## Calculated bulk modulus, formation energy and shear modulus of crystals that contain oxygen

Here 9 crystals that contain oxygen are compared by their bulk modulus, formation energy and shear modulus, each value calculated with MACE-MPA-0 as implemented in MACE 0.3.16.

```
crystal    structure  bulk modulus (GPa)  formation energy (eV/atom)  shear modulus (GPa)
LuYAl2O6      P4/mmm                 197                      -3.322                  136
Y2O3            C2/m                 144                      -3.664                   62
ZrNbPb2O6      Fm-3m                 157                      -2.309                   44
SiO2          P3_121                  35                      -2.973                   42
TiZnO3          C2/m                 110                      -2.466                   41
LaTaSn2O6       C2/m                  86                      -2.464                   40
ZnIn2SiO6      P-6m2                  85                      -1.817                   31
SnSiO4            Pc                  38                      -2.218                   28
ZnCd2CuO4       P3m1                 105                      -1.031                   20
```

- Next, set formation energy against shear modulus. On the whole, the crystals with a higher formation energy are those with a lower shear modulus.
- ZrNbPb2O6 runs against this trend. Its formation energy is higher than that of TiZnO3 (-2.309 eV/atom against -2.466 eV/atom), yet its shear modulus is higher (44 GPa against 41 GPa).
- The formation energy ranges from -3.664 eV/atom for Y2O3 up to -1.031 eV/atom for ZnCd2CuO4.
- Averaged over the 3 crystals that contain zinc, the formation energy comes to -1.771 eV/atom, compared with -2.825 eV/atom for the rest.

Calculations of this kind do not show whether all of these crystals can be made, and some of them exist only on paper.